### Computed density and mean nearest-neighbour distance for crystals that contain silicon

We calculated the density and mean nearest-neighbour distance of 16 crystals that contain silicon with PET-OMAD-S, using UPET 0.3.1, and collected the results in the table. The formula alone determines the mean atomic mass, so that column is not a result of the calculations.

```
crystal      structure  density (g/cm³)  mean atomic mass (u)  mean nearest-neighbour distance (Å)
Si5C2              R3m              2.7                  23.5                                 2.01
Mg2SiGeN4          I-4              3.8                  25.7                                 1.86
SiGe3O8           Cmmm              5.7                  31.2                                 1.83
Si2SnN4         P2_1/m              4.4                  33.0                                 1.77
ZrSiGeN4            Cm              5.4                  35.4                                 1.85
BaMg4Si3        P4/mmm              3.0                  39.9                                 2.75
ZnCo3Si5          P3m1              5.5                  42.5                                 2.29
Si5Ge4C          I-4m2              4.0                  44.3                                 2.27
ZrTiMo2Si4        Pmm2              5.9                  55.4                                 2.54
Ti2Mo2Si3Ge         Pm              6.2                  55.6                                 2.55
TaWSi2C4          P3m1              8.2                  58.6                                 1.95
SiGe7             C2/m              5.0                  67.1                                 2.42
PdSiGe          P4/nmm              7.2                  69.0                                 2.52
La3ScSi4Ge4       C222              5.7                  72.0                                 2.62
TaSi2         fluorite              7.3                  79.0                                 2.59
W2Si3Ge           Aem2             10.6                  87.4                                 2.60
```

Where the mean atomic mass is higher, the density is usually higher too. An exception is Si5Ge4C: its mean atomic mass is higher than that of SiGe3O8 (44.3 u against 31.2 u), yet its density is lower (4.0 g/cm³ against 5.7 g/cm³). Si5Ge4C is less dense than SiGe3O8 even with heavier atoms, since each atom takes up more space: 18.547 Å³ for Si5Ge4C and 9.008 Å³ for SiGe3O8. The density ranges from 2.7 g/cm³ for Si5C2 up to 10.6 g/cm³ for W2Si3Ge.